## Calculated volumes per atom for crystals of the ReO3 type

For this exercise we calculated the volumes per atom of 10 crystals of the ReO3 type with PBE, using VASP 6.6.1, and collected the results in the table. No calculation is behind the mean atomic mass. The formula of each crystal determines it.

| crystal | volume per atom (Å³) | mean atomic mass (u) |
|---|---|---|
| B3As | 18.2 | 26.8 |
| LiSb3 | 31.4 | 93.1 |
| AuI3 | 46.1 | 144.4 |
| SnH3 | 15.6 | 30.4 |
| ZnBi3 | 41.3 | 173.1 |
| Li3Dy | 44.9 | 45.8 |
| ZrBr3 | 38.1 | 82.7 |
| ScF3 | 16.9 | 25.5 |
| GaAs3 | 30.9 | 73.6 |
| In3As | 46.9 | 104.8 |

- In most cases, the crystal with the higher mean atomic mass also has the larger volume per atom.
- The tendency does not hold for LiSb3 and Li3Dy. The mean atomic mass of LiSb3 is higher, 93.1 u against 45.8 u, but its volume per atom, 31.4 Å³, is smaller than that of Li3Dy, 44.9 Å³.
- No crystal in the table exceeds In3As in volume per atom (46.9 Å³), and none falls below SnH3 (15.6 Å³).